Calculations with PBEsol, run in VASP, supplied the maximum atomic spin moment and defect formation energy of the 15 point defects in crystals that contain oxygen collected in the table below.

| crystal | crystal structure | defect | max. spin moment of an atom (μB) | defect formation energy (eV) |
|---|---|---|---|---|
| GaInO3 | R3c | Ga vacancy, cell of 39 atoms | 0.3 | 9.191 |
| MnInO3 | P6_3/mmc | In-on-Mn antisite, cell of 30 atoms | 3.5 | 0.891 |
| Hf3TiO8 | I-42m | F interstitial, cell of 25 atoms | 0.4 | 0.667 |
| CsPH2O4 | P2_1/m | H vacancy (1-fold site), cell of 31 atoms | 0.5 | 3.151 |
| Ti3VO8 | C2/m | V-on-Ti antisite (site 1 of 2), cell of 36 atoms | 1.0 | 2.029 |
| ZrHfGe2O8 | I-4 | Ge vacancy (site 1 of 2), cell of 23 atoms | 0.6 | 11.251 |
| Y2TaNbO8 | C2 | Nb interstitial, cell of 25 atoms | 0.3 | 3.172 |
| SrTiO3 | cubic perovskite | Ti-on-Sr antisite, cell of 40 atoms | 1.4 | 4.986 |
| Sr2TiO4 | Immm | Sr vacancy, −0.75% biaxial strain in the (100) plane, cell of 34 atoms | 0.2 | 8.385 |
| Cr2O3 | R-3c | O interstitial, cell of 41 atoms | 2.5 | 6.297 |
| Sr2MnO4 | I4/mmm | O interstitial, cell of 29 atoms | 2.5 | 1.060 |
| SnO2 | Pbca | Sn vacancy, cell of 47 atoms | 0.5 | 12.129 |
| Hf2SiGeO8 | I-4 | F interstitial, cell of 25 atoms | 0.3 | 1.820 |
| Li3Cu2O4 | C2/m | N interstitial, cell of 28 atoms | 0.3 | 2.473 |
| WO3 | ReO3 type | H interstitial, cell of 33 atoms | 0.4 | 2.368 |

The maximum atomic spin moment and the defect formation energy show no clear connection in this table. The largest maximum atomic spin moment in the table belongs to the In-on-Mn antisite in MnInO3, at 3.5 μB, while the Sr vacancy in Sr2TiO4 sits at the other end with 0.2 μB.

Here the defects carry no charge, and their energies are calculated for exchange of atoms with the pure elements.